We use UPET 0.3.1 to calculate, with PET-OMat-S, the elastic constant C13, minimum optical phonon frequency and Young's modulus of 9 crystals of space group P-62m. The table collects the results.

```
crystal	C13 (GPa)	min. optical phonon at Γ (cm⁻¹)	Young's modulus (GPa)
Ti6Sn2B	81.1	111.53	168.6
Hf6Sn2B	96.1	75.26	157.7
Zr6Sn2B	81.1	95.05	153.1
TiAgGe	95.4	60.22	109.9
SrLiP	26.3	96.15	68.5
Li6Si2B	0.7	-100.94	63.5
Y3Te3N	23.8	61.59	57.6
Lu3Te3N	21.1	35.33	42.8
Cs3NbAl2Ge3	5.2	51.06	35.5
```

The minimum optical phonon frequency is highest for Ti6Sn2B and lowest for Li6Si2B: 111.53 cm⁻¹ against −100.94 cm⁻¹. On the whole, the crystals with the higher Young's modulus also have the higher minimum optical phonon frequency. Hf6Sn2B and SrLiP break the tendency. The Young's modulus is higher for Hf6Sn2B (157.7 GPa, against 68.5 GPa), while the minimum optical phonon frequency is lower for Hf6Sn2B (75.26 cm⁻¹, against 96.15 cm⁻¹). The mean minimum optical phonon frequency comes to 93.95 cm⁻¹ for the 3 crystals that contain tin, against 33.90 cm⁻¹ for the rest. When the table shows a frequency below zero, it reports an imaginary mode. That mode signals that the structure is not stable as it stands.